## Computed change in volume per atom, distance to the site's neighbours and maximum gap near the Fermi level for a set of point defects in crystals that contain phosphorus

The table below lists the change in volume per atom, distance to the site's neighbours and maximum gap near the Fermi level of 11 point defects in crystals that contain phosphorus, as calculated with PBEsol in VASP 6.6.1.

```
crystal,crystal structure,defect,change in volume (%),mean distance to neighbours (Å),max. gap near the Fermi level (eV)
GaInP2,R3m,"S-doped, cell of 28 atoms",0.26,2.309,0.4
AlInAsP,Pmm2,"Hg-doped, cell of 32 atoms",1.16,2.570,0.9
Al3AsP2,C222,12.5% Se,0.50,2.526,1.1
AlIn3As2P2,Pmm2,8.33% Hg,-0.22,2.567,0.4
Na3AlP2,Ibam,12.5% Te,5.00,2.813,1.3
GaIn3P4,P-43m,"S-doped, cell of 32 atoms",0.94,2.584,0.6
B3Sb2P,P3m1,"Sn-doped, +1% biaxial strain in the (0001) plane, cell of 24 atoms",0.52,2.250,0.3
GaP,wurtzite,"In-doped, cell of 36 atoms",1.36,2.497,1.3
BP,zinc blende,"Se-doped, cell of 54 atoms",0.62,2.065,1.0
Li2TaPO6,R3,"Ru-doped, cell of 40 atoms",3.34,1.901,1.2
Al3GaAs2P2,Pm,12.5% Si,0.08,2.416,0.9
```

No clear connection between the distance to the site's neighbours and the change in volume per atom can be seen in these results.